Listed below are 11 point defects in crystals that contain aluminium together with their maximum gap near the Fermi level and defect formation energy. These values were obtained from calculations with PBEsol performed in GPAW 26.7.0.

```
crystal     crystal structure                                                      defect  max. gap near the Fermi level (eV)  defect formation energy (eV)
Al2In2AsP3                 Pm                          P-on-As antisite, cell of 32 atoms                                1.04                        −0.252
Al2In3As4P                R3m           P-on-As antisite (next to 4 In), cell of 30 atoms                                0.49                        −0.099
AlGaCu2Se4                I-4                         Ga-on-Al antisite, cell of 32 atoms                                0.38                         0.549
AlBiO3                    R3c                            H interstitial, cell of 41 atoms                                2.34                         2.079
Al3AsP2                  C222  As-on-Al antisite (next to 2 As and 2 P), cell of 24 atoms                                0.27                         2.382
Al2CdS4                spinel                           Cd interstitial, cell of 29 atoms                                1.29                         3.275
AlGa4As5                   Cm                  As vacancy (site 3 of 5), cell of 29 atoms                                0.39                         3.296
AlInP2                  P-4m2                          In-on-P antisite, cell of 32 atoms                                0.24                         3.362
MgAlInO4                  R3m                         In-on-Al antisite, cell of 28 atoms                                2.44                         4.122
Al3InO6                    R3                   O vacancy (4-fold site), cell of 39 atoms                                2.69                         4.747
InAlN2                     Cm                  Al vacancy (site 2 of 3), cell of 35 atoms                                0.65                         9.428
```

For these crystals, the maximum gap near the Fermi level was not a useful guide to the defect formation energy, as the two showed no clear relation. The maximum gap near the Fermi level was largest for the O vacancy in Al3InO6, at 2.69 eV, and smallest for the In-on-P antisite in AlInP2, at 0.24 eV. A mean maximum gap near the Fermi level of 2.49 eV was found for the 3 crystals that contain oxygen, and one of 0.59 eV for the rest.

The defects were treated as neutral, and their energies referred to atoms exchanged with the pure elements.